Table of band gap and volume per atom for crystals of space group P31m

For 12 crystals of space group P31m, the table gives band gap and volume per atom as calculated with PBEsol in VASP.

| crystal | band gap (eV) | volume per atom (Å³) |
|---|---|---|
| Fe2Co3Ni3Pd | 0.000 | 11.1 |
| AlMoC | 0.000 | 11.8 |
| Al2In3BN6 | 0.833 | 12.0 |
| Ga3InSb2N6 | 0.000 | 14.3 |
| YSc3Ga3In2P9 | 0.000 | 18.7 |
| Sc2AlGa3P5N | 0.214 | 20.0 |
| Zn3SeS2 | 1.735 | 20.3 |
| Ga2InCu3Se3S3 | 0.000 | 21.0 |
| NiBi2 | 0.000 | 23.3 |
| Si2GeSn | 0.202 | 23.9 |
| Hg3SeS2 | 0.000 | 26.7 |
| MgCd6Hg5Te6S6 | 0.000 | 29.4 |

MgCd6Hg5Te6S6 has the largest volume per atom, 29.4 Å³, and Fe2Co3Ni3Pd the smallest, 11.1 Å³. In this table, band gap and volume per atom show no clear relation. The 4 crystals that contain sulfur have a mean volume per atom of 24.4 Å³, the others one of 16.9 Å³.

These results say nothing about whether every crystal listed can be made. Some of them exist only on paper.